Calculated band gap and mean nearest-neighbour distance of sheets that contain strontium

Each row gives the calculated band gap and mean nearest-neighbour distance for one of 10 sheets that contain strontium. The calculations used PBE, run in GPAW 26.7.0.

<table>
<tr><th>crystal</th><th>band gap (eV)</th><th>mean nearest-neighbour distance (Å)</th></tr>
<tr><td>SrHfSe6</td><td>0.0</td><td>2.8097</td></tr>
<tr><td>SrHfTe6</td><td>0.0</td><td>3.0894</td></tr>
<tr><td>SrSnO2</td><td>0.3</td><td>2.3438</td></tr>
<tr><td>Sr3SnO4</td><td>0.6</td><td>2.3156</td></tr>
<tr><td>SrBi2O4</td><td>2.8</td><td>2.1429</td></tr>
<tr><td>BaSrBi4O8</td><td>2.9</td><td>2.1559</td></tr>
<tr><td>SrCdBr4</td><td>3.2</td><td>2.8733</td></tr>
<tr><td>Sr3CaCd4Br16</td><td>3.2</td><td>2.8640</td></tr>
<tr><td>SrCaCd2Br8</td><td>3.2</td><td>2.8596</td></tr>
<tr><td>SrCa3Cd4Br16</td><td>3.3</td><td>2.8504</td></tr>
</table>

For the 4 entries that contain cadmium, the mean band gap comes to 3.2 eV. For the rest it is 1.1 eV. Within this set, the band gap does not follow the mean nearest-neighbour distance in any recognizable way.